### Computed shear modulus, elastic constant C12 and mean nearest-neighbour distance of crystals of two elements

I computed shear modulus, elastic constant C12 and mean nearest-neighbour distance for 11 crystals of two elements with r2SCAN, using GPAW 26.7.0. The results are in the table.

<table>
<tr><th>crystal</th><th>structure</th><th>shear modulus (GPa)</th><th>C12 (GPa)</th><th>mean nearest-neighbour distance (Å)</th></tr>
<tr><td>PbCl2</td><td>fluorite</td><td>13</td><td>26.3</td><td>3.028</td></tr>
<tr><td>YB6</td><td>Pm-3m</td><td>93</td><td>27.3</td><td>1.823</td></tr>
<tr><td>Li2S</td><td>antifluorite</td><td>35</td><td>19.3</td><td>2.474</td></tr>
<tr><td>NaPb</td><td>P4/mmm</td><td>15</td><td>17.7</td><td>3.330</td></tr>
<tr><td>LiCd</td><td>Fd-3m</td><td>19</td><td>36.1</td><td>2.887</td></tr>
<tr><td>PtSn2</td><td>fluorite</td><td>27</td><td>83.0</td><td>2.808</td></tr>
<tr><td>AlRh</td><td>CsCl type</td><td>101</td><td>157.3</td><td>2.589</td></tr>
<tr><td>FeCo</td><td>WC type</td><td>154</td><td>194.9</td><td>2.401</td></tr>
<tr><td>CaSe</td><td>rock salt</td><td>36</td><td>20.0</td><td>2.971</td></tr>
<tr><td>ZrRu</td><td>CsCl type</td><td>87</td><td>108.2</td><td>2.823</td></tr>
<tr><td>Cu7W</td><td>Fm-3m</td><td>57</td><td>154.8</td><td>2.595</td></tr>
</table>

NaPb has the largest mean nearest-neighbour distance in the table, 3.330 Å. YB6 has the smallest, 1.823 Å. The mean nearest-neighbour distance and the shear modulus tend to move in opposite directions here. Compare ZrRu and Li2S. The mean nearest-neighbour distance of ZrRu is larger (2.823 Å against 2.474 Å), but its shear modulus, 87 GPa, is higher than that of Li2S, 35 GPa. I see one more departure in CaSe and PtSn2. Although CaSe has the larger mean nearest-neighbour distance at 2.971 Å (PtSn2: 2.808 Å), the shear modulus of CaSe is higher, at 36 GPa compared with 27 GPa for PtSn2. Compare PtSn2 and ZrRu: mean nearest-neighbour distance 2.808 Å and 2.823 Å, nearly equal. Shear modulus 27 GPa and 87 GPa, clearly apart.